Calculated density of states near the Fermi level and work function of films that contain selenium

Each row gives the calculated density of states near the Fermi level and work function for one of 9 films that contain selenium. The calculations used PBE, run in GPAW. Relaxation of the structures was done separately, with PBEsol, before the present calculations.

```
crystal,crystal structure,film,DOS within 0.2 eV of the Fermi level (states/eV per atom),work function (eV)
ScSe(001),rock salt,13.5 Å,0.6,3.11
CdSe(110),rock salt,6.0 Å,0.3,4.84
SnTeSe(11-20),P3m1,4.1 Å,0.7,4.48
TiSnSe(11-20),P3m1,8.4 Å,0.8,4.35
Ta2Se2O3(010),–,"13 Å, Se at the surface",0.4,4.22
AgSe(110),zinc blende,6.2 Å,1.4,5.69
TiSe(100),Pnma,9.6 Å,0.8,4.61
Fe2TeSe(11-20),P-6m2,7.8 Å,1.2,4.14
NiCuSe2S2(110),P2/m,11.6 Å,0.6,4.96
```

No crystal in the table exceeds the density of states near the Fermi level of AgSe(110), which is 1.4 states/eV per atom. None falls below that of CdSe(110), which is 0.3 states/eV per atom. No clear relation between density of states near the Fermi level and work function is apparent in this table.